Calculated effective electron mass and formation energy of crystals that contain aluminium

The table lists the effective electron mass and formation energy of 8 crystals that contain aluminium, which we calculate with rVV10 in the unnamed plane-wave code.

| crystal | structure | electron mass (mₑ) | formation energy (eV/atom) |
|---|---|---|---|
| AlGaS2Br2 | Pmm2 | 0.84 | -1.021 |
| AlBN2 | Pmma | 0.48 | -0.895 |
| AlBN2 | Amm2 | 0.45 | -0.884 |
| AlBN2 | P-6m2 | 0.84 | -0.518 |
| AlBN2 | P-3m1 | 0.88 | -0.518 |
| AlB2PN2 | Amm2 | 0.42 | -0.514 |
| RbKAl2H8 | Cmmm | 0.42 | -0.247 |
| AlB5As6 | P-62m | 0.33 | 0.415 |

The effective electron mass ranges from 0.33 mₑ for AlB5As6 to 0.88 mₑ for AlBN2 (P-3m1). In most cases, a higher formation energy goes with a smaller effective electron mass. The tendency does not hold for AlBN2 (P-3m1) and AlBN2 (Pmma). Although AlBN2 (P-3m1) has the higher formation energy of the two, -0.518 eV/atom against -0.895 eV/atom, its effective electron mass of 0.88 mₑ is larger than the 0.48 mₑ of AlBN2 (Pmma).